The volume per atom and formation energy given here for 12 crystals that contain vanadium were obtained by calculation, with PBE+D3(BJ) as the method and VASP 6.6.1 as the code. While the other values are calculated, the mean atomic mass is simply obtained from the chemical formula.

```
crystal            volume per atom (Å³)  mean atomic mass (u)  formation energy (eV/atom)
VInN2Cl2 (Cm)                     18.76                 44.11                      -0.587
VWMo2SO7 (Cm)                     12.19                 47.56                      -1.797
VSbC2 (R3m)                       15.97                 49.18                       0.779
TiVW2S8 (Pmm2)                    17.36                 60.25                      -0.999
NbVW2S8 (P3m1)                    17.47                 64.00                      -1.000
Hf2VS6 (C2/m)                     19.86                 66.70                      -1.388
VSn2Se3S3 (Cm)                    22.41                 69.05                      -0.498
VPtSe4 (P-3m1)                    20.03                 93.65                      -0.477
Hf3V2Se10 (P-3m1)                 22.05                 95.14                      -1.026
V2Mo2Te5Se3 (Pm)                  21.82                 97.39                      -0.383
VBiTe2Se2 (P2/m)                  26.26                112.18                      -0.263
ZrHfV2Te8 (P2/m)                  25.96                116.03                      -0.551
```

For most pairs of crystals in the table, the one whose mean atomic mass is higher also has the larger volume per atom. One exception is VSbC2 compared with VInN2Cl2. Although the mean atomic mass of VSbC2 is higher, at 49.18 u against 44.11 u, its volume per atom of 15.97 Å³ is smaller than the 18.76 Å³ of VInN2Cl2.

Likewise, V2Mo2Te5Se3 has a higher mean atomic mass than VSn2Se3S3 (97.39 u against 69.05 u), and still the volume per atom of V2Mo2Te5Se3 is smaller, with 21.82 Å³ compared with 22.41 Å³. For the 3 entries that contain tellurium, the volume per atom averages 24.68 Å³, compared with 18.46 Å³ for all other entries.

Some of these crystals exist only on paper, and calculations like these cannot show whether all of them can be made.